**Computed maximum atomic spin moment and distance to the site's neighbours of some point defects in crystals that contain iridium**

Using VASP 6.6.1, the maximum atomic spin moment and distance to the site's neighbours of 9 point defects in crystals that contain iridium were calculated with PBE. The results are set out in the table below.

| crystal | crystal structure | defect | max. spin moment of an atom (μB) | mean distance to neighbours (Å) |
|---|---|---|---|---|
| Al2Ir | P4/mmm | Fe-doped, cell of 24 atoms | 2.74 | 2.73 |
| Ir | hcp | 4.17% Mn | 2.91 | 2.72 |
| CoIr | P4/nmm | 12.5% Mn | 2.81 | 2.66 |
| Co2NiIr | P3m1 | 11.1% Li | 1.74 | 2.61 |
| Co8Ni3Ir3 | P3m1 | 12.5% Fe | 2.58 | 2.56 |
| Co3Ir | P6_3/mmc | Cu-doped, cell of 24 atoms | 1.60 | 2.55 |
| CoIrCl6 | – | Mo-doped, sheet, cell of 32 atoms | 2.13 | 2.42 |
| Na2IrO3 | C2/m | 16.7% Bi | 0.63 | 2.27 |
| IrO2 | P4_2/mnm | Fe-doped, cell of 24 atoms | 1.07 | 1.94 |

There is a tendency for maximum atomic spin moment and distance to the site's neighbours to go together: a larger maximum atomic spin moment generally comes with a larger distance to the site's neighbours. Compare Ir with 4.17% Mn with Fe-doped Al2Ir. The maximum atomic spin moment of Ir with 4.17% Mn is 2.91 μB, that of Fe-doped Al2Ir 2.74 μB, and yet the distance to the site's neighbours of Ir with 4.17% Mn (2.72 Å) is smaller than that of Fe-doped Al2Ir (2.73 Å).